Results for crystals of space group I-4m2: lattice parameter c, transverse speed of sound and elastic constant C13

For 7 crystals of space group I-4m2, I calculated the lattice parameter c, transverse speed of sound and elastic constant C13 with PW91 in SIESTA 5.4.2, and the results are in the table below. The mean atomic mass in the table is not a calculated result. It follows directly from the formula.

| crystal | c (Å) | transverse speed of sound (km/s) | C13 (GPa) | mean atomic mass (u) |
|---|---|---|---|---|
| Al3P2N | 15.1889 | 4.676 | 76 | 26 |
| Al3As2N | 15.5212 | 3.606 | 65 | 41 |
| ZnCd2S3 | 17.4709 | 2.180 | 54 | 64 |
| AlIn2SbP2 | 18.0902 | 2.542 | 43 | 73 |
| ZnCd2Se3 | 18.2696 | 1.805 | 44 | 88 |
| AlIn2SbAs2 | 18.5489 | 2.283 | 38 | 88 |
| ZnCd2Te3 | 19.5509 | 1.430 | 27 | 112 |

There is a tendency for a larger lattice parameter c to come with a lower elastic constant C13. ZnCd2Se3 doesn't follow this. Its lattice parameter c is larger than that of AlIn2SbP2 (18.2696 Å against 18.0902 Å), yet its elastic constant C13, 44 GPa, is higher than the 43 GPa of AlIn2SbP2.